What follows is a table of density and volume per atom for 9 crystals of space group Fm-3m that contain hydrogen, computed with PBE in VASP. The column for mean atomic mass doesn't depend on the calculations at all, only on the formula.

| crystal | mean atomic mass (u) | density (g/cm³) | volume per atom (Å³) |
|---|---|---|---|
| Rh8H | 91.6 | 11.9 | 12.8 |
| Ga2H3 | 28.5 | 4.2 | 11.2 |
| PbH6 | 30.5 | 5.9 | 8.6 |
| Ga3H | 52.5 | 5.6 | 15.5 |
| Ba8H | 122.2 | 3.7 | 55.0 |
| WHCl6 | 49.7 | 2.8 | 29.2 |
| HgH3 | 50.9 | 8.3 | 10.1 |
| Zn3H | 49.3 | 6.1 | 13.5 |
| SiH8N2F6 | 10.5 | 2.0 | 8.5 |

There is a tendency for mean atomic mass and volume per atom to rise together: where the mean atomic mass is higher, the volume per atom is usually larger too. Not every crystal follows the trend. For Rh8H the mean atomic mass is 91.6 u, higher than the 49.7 u of WHCl6, and still its volume per atom (12.8 Å³) is smaller than that of WHCl6 (29.2 Å³). For SiH8N2F6 the volume per atom is 8.5 Å³, the smallest in the set, whereas Ba8H reaches 55.0 Å³, the largest.